Below are calculated values of the distance to the site's neighbours and maximum gap near the Fermi level for 16 tin-doped crystals, obtained with PBEsol in VASP.

```
crystal,crystal structure,defect,mean distance to neighbours (Å),max. gap near the Fermi level (eV)
NbVO5,Pnma,"Sn-doped, cell of 28 atoms",1.913,2.016
NaLiTa2O6,R3,"Sn-doped, cell of 40 atoms",2.051,3.161
Ba2TaAlO6,P4/mmm,"Sn-doped, cell of 40 atoms",2.082,1.321
GaInO3,R32,"Sn-doped, cell of 40 atoms",2.112,1.379
GaAlN2,P3m1,"Sn-doped, cell of 36 atoms",2.126,2.305
InAlN2,I-42d,"Sn-doped, +1.2% biaxial strain in the (001) plane, cell of 32 atoms",2.136,1.168
ScAl2N3,Immm,"Sn-doped, cell of 30 atoms",2.168,1.500
Sc2Ga2InN5,R3m,"Sn-doped, cell of 40 atoms",2.198,1.537
AlGa2P3,P3m1,"Sn-doped, cell of 24 atoms",2.526,1.249
AlCuCl4,P-42c,"Sn-doped, cell of 24 atoms",2.549,2.489
AlInAsP,R3m,"Sn-doped, cell of 28 atoms",2.588,0.954
GaIn3P4,Amm2,"Sn-doped, −0.75% biaxial strain in the (001) plane, cell of 32 atoms",2.599,0.345
GaAlP2,R3m,"Sn-doped, +4.5% biaxial strain in the (0001) plane, cell of 28 atoms",2.625,0.349
LiAlS2,R3m,"Sn-doped, cell of 28 atoms",2.638,1.067
InAlSb2,P-4m2,"Sn-doped, cell of 32 atoms",2.707,0.394
CaLiSb,P4/nmm,"Sn-doped, +1% biaxial strain in the (001) plane, cell of 24 atoms",3.060,0.499
```

There is a general tendency for the maximum gap near the Fermi level to be smaller where the distance to the site's neighbours is larger. Sn-doped AlCuCl4 and Sn-doped Ba2TaAlO6 run against this tendency. Although the distance to the site's neighbours of Sn-doped AlCuCl4 is larger, 2.549 Å as against 2.082 Å, its maximum gap near the Fermi level (2.489 eV) is larger than that of Sn-doped Ba2TaAlO6 (1.321 eV). Taken as a group, the 4 crystals that contain oxygen average 2.039 Å in distance to the site's neighbours, against 2.493 Å for all other entries.